Calculated density, mean nearest-neighbour distance and Debye temperature of crystals of space group P-4m2

Calculations with PBEsol in Quantum ESPRESSO provide the density, mean nearest-neighbour distance and Debye temperature of the 16 crystals of space group P-4m2 shown in the table below.

```
crystal,density (g/cm³),mean nearest-neighbour distance (Å),elastic Debye temperature (K)
Hg2TeS,7.78,2.6419,128.1
Cd2TeS,5.45,2.6212,179.8
ZnHgSe2,6.91,2.5046,191.1
Cd3HgS4,5.53,2.5288,201.5
In2SbAs,5.65,2.7003,207.7
MgHgS2,5.02,2.4715,210.9
Zn2TeS,5.17,2.4265,269.9
InBAs2,5.70,2.2722,337.0
Nb2FeRuSb2,8.96,2.5817,372.5
NbVFe2Sb2,8.44,2.5115,377.6
Hf2SiGeS2,8.75,2.5964,429.6
Ge3C,5.67,2.1590,434.1
Be2TeS,4.13,2.2160,442.7
AlGa3P4,3.70,2.3570,450.9
Si7Ge,2.75,2.3587,566.9
TiSi3C4,3.41,1.9061,788.0
```

- In general, the mean nearest-neighbour distance decreases as the Debye temperature increases, although the correspondence is not strict.
- Hf2SiGeS2 departs from this trend. Its Debye temperature is higher than that of MgHgS2 (429.6 K against 210.9 K), yet its mean nearest-neighbour distance is larger (2.5964 Å against 2.4715 Å).
- The comparison of Nb2FeRuSb2 with ZnHgSe2 likewise departs from the trend. Here Nb2FeRuSb2 exhibits the higher Debye temperature (372.5 K versus 191.1 K), yet its mean nearest-neighbour distance of 2.5817 Å is larger than the 2.5046 Å found for ZnHgSe2.
- The Debye temperature is highest for TiSi3C4, at 788.0 K, and lowest for Hg2TeS, at 128.1 K.
- Of the crystals in the table, 3 contain silicon. Their mean Debye temperature is 594.8 K, while that of the remaining crystals is 292.6 K.
- A regular decrease in the Debye temperature is seen when a single element is replaced by heavier members of its group: Zn2TeS 269.9 K, Cd2TeS 179.8 K, Hg2TeS 128.1 K.